Calculations with PBEsol in VASP gave the change in volume per atom, distance to the site's neighbours and maximum gap near the Fermi level for 16 point defects in crystals that contain carbon, which are tabulated below.

| crystal | crystal structure | defect | change in volume (%) | mean distance to neighbours (Å) | max. gap near the Fermi level (eV) |
|---|---|---|---|---|---|
| CsY2AsC | P4mm | P-doped, cell of 30 atoms | 3.05 | 2.74 | 0.35 |
| ZrSiC2 | P6_3mc | 25% N | −0.96 | 1.97 | 0.38 |
| SiC | Amm2 | Ga-doped, +3% biaxial strain in the (001) plane, cell of 32 atoms | 0.74 | 2.10 | 0.41 |
| Mg2C | antifluorite | Pb-doped, cell of 48 atoms | 2.70 | 2.59 | 0.53 |
| Na2PdC2 | P-3m1 | Au-doped, cell of 30 atoms | 0.26 | 1.97 | 0.58 |
| K2PtC2 | P-3m1 | Cu-doped, cell of 30 atoms | −0.34 | 1.88 | 0.67 |
| Si4GeC5 | P3m1 | In-doped, cell of 40 atoms | 1.65 | 2.12 | 0.80 |
| Si4SnC5 | R3m | Al-doped, cell of 40 atoms | 0.66 | 1.99 | 0.84 |
| GeB12C2 | Cm | Hg-doped, cell of 30 atoms | 5.70 | 2.30 | 0.88 |
| HfSiC2 | R3m | Ta-doped, cell of 28 atoms | −0.88 | 2.04 | 1.13 |
| Sr2SiCN4 | C2/m | B-doped, cell of 32 atoms | 0.46 | 1.34 | 1.14 |
| SiSn5C6 | P31m | B-doped, cell of 36 atoms | 0.76 | 2.17 | 1.28 |
| CuSeCN | R3m | P-doped, cell of 32 atoms | −2.03 | 1.73 | 1.69 |
| Si5SnC6 | R3 | 10% In | 4.06 | 2.15 | 1.80 |
| C | I4_1/amd | Ga-doped, −1% biaxial strain in the (001) plane, cell of 32 atoms | 2.88 | 1.79 | 2.80 |
| Al4CO4 | Cmc2_1 | F-doped, cell of 36 atoms | 1.06 | 2.01 | 3.42 |

Across the table, the distance to the site's neighbours and the change in volume per atom mostly increased together. Against this tendency, the distance to the site's neighbours of Ta-doped HfSiC2 (2.04 Å) exceeded that of Ga-doped C (1.79 Å), while the change in volume per atom of Ta-doped HfSiC2, at −0.88 %, was smaller than that of Ga-doped C, at 2.88 %. Of the crystals listed, P-doped CsY2AsC had the largest distance to the site's neighbours (2.74 Å) and B-doped Sr2SiCN4 the smallest (1.34 Å). The change in volume per atom of B-doped SiSn5C6 (0.76 %) and that of Si5SnC6 with 10% In (4.06 %) differed clearly, although their distance to the site's neighbours was nearly the same, at 2.17 Å and 2.15 Å.